Results for films that contain mercury: surface energy and ionisation energy

Calculations with PBE in Quantum ESPRESSO have given us the surface energy and ionisation energy of 11 films that contain mercury, which are set out in the table below.

```
crystal            crystal structure    film  surface energy (J/m²)  ionisation energy (eV)
ZnHg4Te5(100)                  I-4m2   7.0 Å                   0.14                     5.0
HgTe(10-10)                   P3_121  14.9 Å                   0.13                     5.2
Cu2HgI4(101)                   I-42m  16.7 Å                   0.06                     5.3
HgSe(110)                zinc blende  15.5 Å                   0.13                     5.3
HgCdTe2(11-20)                  P3m1   7.0 Å                   0.13                     5.3
HgS(10-10)                  wurtzite   3.7 Å                   0.09                     5.5
Mg2ZnHgTe4(11-20)                R3m   4.6 Å                   0.18                     5.6
ZnHgO2(110)                     Cmmm  18.3 Å                   0.22                     5.7
ZnHgSeS(11-20)                   R3m   4.1 Å                   0.16                     5.8
Cd3HgSe2S2(010)                   Cm   8.6 Å                   0.22                     5.8
Zn2CdHgS4(11-20)                P3m1   6.0 Å                   0.28                     6.1
```

- Among these crystals, Zn2CdHgS4(11-20) has the highest ionisation energy, at 6.1 eV, while ZnHg4Te5(100) has the lowest, at 5.0 eV.
- There is a general tendency for the surface energy to be higher where the ionisation energy is higher, even if not every crystal follows it.
- Against this trend, HgS(10-10) combines a higher ionisation energy than ZnHg4Te5(100) (5.5 eV versus 5.0 eV) with a surface energy that is lower (0.09 J/m² versus 0.14 J/m²).
- Cu2HgI4(101) and HgTe(10-10) form a further exception: Cu2HgI4(101) has the higher ionisation energy of the two (5.3 eV against 5.2 eV), yet its surface energy of 0.06 J/m² is lower than the 0.13 J/m² of HgTe(10-10).
- Taking the mean ionisation energy separately, we obtain 5.8 eV for the 4 crystals that contain sulfur and 5.3 eV for all others.